# Band gap and electron affinity for films with (110) faces

8 films with (110) faces are listed below with their band gap and electron affinity. All values were calculated with LDA in GPAW. All structures had been relaxed with r2SCAN prior to the calculations.

| crystal | crystal structure | film | band gap (eV) | electron affinity (eV) |
|---|---|---|---|---|
| NbBiO4(110) | Cmc2_1 | 3.8 Å | 2.69 | 4.39 |
| RbBr(110) | rock salt | 7.4 Å | 3.36 | 2.13 |
| C(110) | diamond | 3.8 Å, H-capped | 2.79 | 1.27 |
| HgTe(110) | zinc blende | 11.5 Å | 0.33 | 4.76 |
| ZnS(110) | zinc blende | 11.6 Å | 2.23 | 4.06 |
| Cs2PtH3F3(110) | Fmm2 | 12.4 Å | 2.26 | 3.33 |
| SnPbTe2(110) | P4/mmm | 9.6 Å | 0.34 | 4.13 |
| SrCaTe2(110) | P4/mmm | 19.4 Å | 1.66 | 3.09 |

The largest electron affinity belongs to HgTe(110), at 4.76 eV. The smallest electron affinity belongs to C(110), at 1.27 eV. A larger electron affinity mostly goes with a smaller band gap in this table. NbBiO4(110) has a larger electron affinity than SrCaTe2(110) (4.39 eV against 3.09 eV). Its band gap is nevertheless larger: 2.69 eV against 1.66 eV. Similar electron affinity, different band gap: ZnS(110) with 4.06 eV and 2.23 eV, SnPbTe2(110) with 4.13 eV and 0.34 eV.